### Distance to the site's neighbours and density of states near the Fermi level of point defects in crystals that contain molybdenum

SIESTA calculations with LDA gave the distance to the site's neighbours and density of states near the Fermi level of the 9 point defects in crystals that contain molybdenum in the table.

\begin{tabular}{lrrrr}
\hline
crystal & crystal structure & defect & mean distance to neighbours (Å) & DOS within 0.4 eV of the Fermi level (states/eV per atom) \\
\hline
ReMo3 & P4/mmm & 16.7\% Ta & 2.7012 & 0.710 \\
ZrHfMo4 & F-43m & 6.25\% Cr & 2.5764 & 0.612 \\
GaMo2C & P6\_3/mmc & 25\% Sn, +1.2\% biaxial strain in the (0001) plane & 2.9857 & 0.587 \\
Ta3MoSe8 & Cm & 12.5\% P & 2.4234 & 0.576 \\
VMo3N4 & P-3m1 & 6.25\% F, −1\% biaxial strain in the (0001) plane & 2.2933 & 0.452 \\
TaMoS4 & P-6m2 & 6.25\% As, −1.2\% biaxial strain in the (0001) plane & 2.6203 & 0.372 \\
WMoTe4 & P2\_1/m & 6.25\% Sb & 2.8034 & 0.315 \\
VW2MoS8 & Pmm2 & Re-doped, cell of 24 atoms & 2.3827 & 0.215 \\
ReMo3Se4S4 & Pm & 25\% Br & 2.8301 & 0.209 \\
\hline
\end{tabular}

No crystal in the table exceeds GaMo2C with 25% Sn in distance to the site's neighbours (2.9857 Å), and none falls below VMo3N4 with 6.25% F (2.2933 Å). No consistent trend links density of states near the Fermi level and distance to the site's neighbours in these data.